Calculated distance to the site's neighbours and substitution energy are given for 14 point defects in crystals that contain carbon. The calculations were done with r2SCAN+SOC in the unnamed code.

| crystal | crystal structure | defect | mean distance to neighbours (Å) | substitution energy (eV) |
|---|---|---|---|---|
| HfC | rock salt | Bi-doped, cell of 32 atoms | 2.426 | 8.79 |
| SiC | R3m | Bi-doped, cell of 40 atoms | 2.159 | 7.12 |
| TaC | rock salt | Cd-doped, cell of 54 atoms | 2.333 | 4.99 |
| Zr2TaSiC4 | P3m1 | P-doped, cell of 32 atoms | 1.950 | 1.51 |
| Zr2NbC2N | P-3m1 | Mo-doped, cell of 24 atoms | 2.273 | 1.41 |
| Sc2C | CdI2 type | W-doped, cell of 27 atoms | 2.031 | 1.26 |
| Ti3WC4 | R-3m | Zr-doped, cell of 32 atoms | 2.243 | 0.57 |
| YC2 | I4/mmm | B-doped, cell of 24 atoms | 1.397 | 0.54 |
| Sc4C3 | I-43d | Ti-doped, cell of 56 atoms | 2.066 | 0.52 |
| Nb2GaC | P6_3/mmc | Sn-doped, cell of 32 atoms | 3.017 | 0.48 |
| Si7C | Pmm2 | In-doped, cell of 32 atoms | 2.540 | 0.23 |
| Zr3TaC4 | Pm-3m | Hf-doped, cell of 32 atoms | 2.303 | −0.17 |
| GaMo2C | P6_3/mmc | V-doped, cell of 32 atoms | 2.022 | −0.99 |
| WSi4C5 | R3m | V-doped, cell of 40 atoms | 1.965 | −1.22 |

In this table, no clear relation is seen between distance to the site's neighbours and substitution energy. The distance to the site's neighbours is almost equal for Cd-doped TaC (2.333 Å) and Hf-doped Zr3TaC4 (2.303 Å). The substitution energy, however, is 4.99 eV for Cd-doped TaC and −0.17 eV for Hf-doped Zr3TaC4. The defects are neutral. Their energies are given for atoms exchanged with the pure elements.